# Bulk modulus, Poisson's ratio and shear modulus for a set of crystals that contain titanium

For 7 crystals that contain titanium, the table gives the bulk modulus, Poisson's ratio and shear modulus as obtained from r2SCAN+D3(BJ) calculations carried out with GPAW 26.7.0.

| crystal | structure | bulk modulus (GPa) | Poisson's ratio | shear modulus (GPa) |
|---|---|---|---|---|
| TiS2 | Pa-3 | 116.12 | 0.33 | 45.86 |
| TiSe2 | Pa-3 | 96.49 | 0.32 | 39.62 |
| TiTe2 | Pa-3 | 59.41 | 0.25 | 35.36 |
| TiS2 | CdI2 type | 44.20 | 0.21 | 31.98 |
| HfTiS4 | P3m1 | 41.10 | 0.25 | 24.95 |
| TiSe2 | CdI2 type | 39.17 | 0.22 | 27.02 |
| TiTe2 | CdI2 type | 33.54 | 0.22 | 22.83 |

The highest Poisson's ratio in the table belongs to TiS2 (Pa-3) (0.33), the lowest to TiS2 (CdI2 type) (0.21). Crystals with a higher bulk modulus tend to have a higher Poisson's ratio as well, although the trend is not without exceptions. TiS2 (CdI2 type) and TiSe2 (CdI2 type) go against this trend. TiS2 (CdI2 type) has the higher bulk modulus of the two (44.20 GPa against 39.17 GPa), yet its Poisson's ratio, 0.21, is lower than that of TiSe2 (CdI2 type), 0.22.